## Ionisation energy, surface energy and mean nearest-neighbour distance across films with (11-20) faces that contain fluorine

The table lists ionisation energy, surface energy and mean nearest-neighbour distance for 6 films with (11-20) faces that contain fluorine, calculated at the PBEsol level with SIESTA.

```
crystal	crystal structure	film	ionisation energy (eV)	surface energy (J/m²)	mean nearest-neighbour distance (Å)
ZnCdPF(11-20)	P-6m2	4.0 Å	5.42	0.45	2.2846
CsAsF6(11-20)	R-3	11.1 Å	9.11	0.11	1.9501
BaSrI2F2(11-20)	R-3m	8.5 Å	5.27	0.14	2.8271
BaSrF4(11-20)	R-3m	6.5 Å	5.74	0.65	2.4760
CsNaF2(11-20)	R-3m	7.6 Å	5.41	0.22	2.3603
CaHfO2F2(11-20)	R3m	7.4 Å	5.57	0.90	2.0731
```

BaSrI2F2(11-20) has the largest mean nearest-neighbour distance (2.8271 Å), CsAsF6(11-20) the smallest (1.9501 Å). Where the ionisation energy is higher, the mean nearest-neighbour distance is usually smaller. Counter to this, the mean nearest-neighbour distance of BaSrF4(11-20) (2.4760 Å) is larger than that of ZnCdPF(11-20) (2.2846 Å), although BaSrF4(11-20) has the higher ionisation energy (5.74 eV against 5.42 eV).